Using MACE with MACE-MPA-0, I obtained distance to the site's neighbours, change in volume per atom and substitution energy for 16 point defects in crystals that contain cadmium. These are listed in the table.

| crystal | crystal structure | defect | mean distance to neighbours (Å) | change in volume (%) | substitution energy (eV) |
|---|---|---|---|---|---|
| RbScCdN2 | P-4m2 | Cs-doped, cell of 30 atoms | 3.2472 | 1.0 | 0.0 |
| CaLi4CdGe2 | R-3m | Sc-doped, cell of 32 atoms | 3.0153 | −1.8 | 0.2 |
| Cd3Hg3Se4S2 | P3m1 | Cl-doped, cell of 36 atoms | 3.0106 | 1.0 | −0.5 |
| Cd2HgTeS2 | P3m1 | Cl-doped, cell of 24 atoms | 2.9993 | 2.2 | −0.4 |
| Cd2SeS | P3m1 | Sb-doped, cell of 36 atoms | 2.7753 | 1.2 | 1.8 |
| Cd3HgSeS3 | R3m | Bi-doped, cell of 32 atoms | 2.7688 | 1.5 | 0.4 |
| MgZnCd4Te6 | Cm | Al-doped, cell of 36 atoms | 2.6935 | −1.0 | 0.5 |
| Zn3Cd8HgSe10S2 | P1 | Sb-doped, cell of 24 atoms | 2.6914 | 1.7 | 1.6 |
| BeCdSn2As4 | I-42m | Li-doped, cell of 40 atoms | 2.4587 | 1.7 | −0.3 |
| CaCdC2O6 | R-3 | Ag-doped, cell of 40 atoms | 2.4069 | 0.1 | 7.1 |
| CdHgS2 | R3m | Zn-doped, cell of 28 atoms | 2.3848 | −2.1 | −1.3 |
| Zn7CdS8 | P3m1 | Li-doped, cell of 64 atoms | 2.3616 | −0.5 | −0.8 |
| InCd2AgS4 | I-42m | Ti-doped, cell of 40 atoms | 2.3113 | −1.1 | −1.4 |
| Zn5CdO6 | P3m1 | P-doped, cell of 36 atoms | 2.2502 | 2.7 | 3.6 |
| CdS | zinc blende | N-doped, cell of 32 atoms | 2.2176 | −2.1 | 2.9 |
| Zn2CdO3 | Imm2 | In-doped, cell of 30 atoms | 2.1018 | 2.4 | 0.0 |

Comparing the substitution energy with the distance to the site's neighbours, I find no consistent pattern. I treat the defects as neutral and give their energies for exchange of atoms with the pure elements.